### Calculated effective hole mass and effective electron mass of crystals that contain selenium

This table contains calculated values of effective hole mass and effective electron mass for 15 crystals that contain selenium. All calculations were done in VASP using LAK. The calculations used crystal structures relaxed with PBEsol.

\begin{tabular}{lrr}
\hline
crystal & hole mass (mₑ) & electron mass (mₑ) \\
\hline
Zr2Se3S (C2) & 2.5 & 0.966 \\
MgCd3Te2SeS (Pmm2) & 0.6 & 0.165 \\
Zn4CdSe5 (R3m) & 0.4 & 0.148 \\
Li8SeO3 (Pm-3m) & 1.0 & 0.608 \\
TiSnSe4 (P222\_1) & 1.2 & 0.596 \\
TiSnSe4 (I-4) & 0.6 & 0.615 \\
ZnCdSeS (P3m1) & 0.4 & 0.179 \\
Zn4PbSe5 (R3m) & 0.5 & 1.014 \\
WSe3 (P4/ncc) & 0.9 & 0.396 \\
LiAgSe3C (Cc) & 0.9 & 1.821 \\
Cd5HgSeS5 (P3m1) & 0.4 & 0.158 \\
Cd5HgTeSe5 (P3m1) & 0.3 & 0.084 \\
HgPbSe2 (P3m1) & 0.6 & 0.170 \\
LiSe2C (P2\_1/c) & 0.9 & 0.748 \\
Sn2Se3S (C2) & 0.5 & 0.260 \\
\hline
\end{tabular}

The effective electron mass and the effective hole mass tend to increase together: crystals with a larger effective electron mass mostly have a larger effective hole mass. One exception is Zn4PbSe5. Its effective electron mass is larger than that of WSe3 (1.014 mₑ against 0.396 mₑ), but its effective hole mass, 0.5 mₑ, is smaller than that of WSe3, 0.9 mₑ. The mean effective electron mass is 1.059 mₑ for the 3 crystals that contain lithium and 0.396 mₑ for all other crystals in the table. The largest effective electron mass in the table is that of LiAgSe3C, 1.821 mₑ, and the smallest is that of Cd5HgTeSe5, 0.084 mₑ.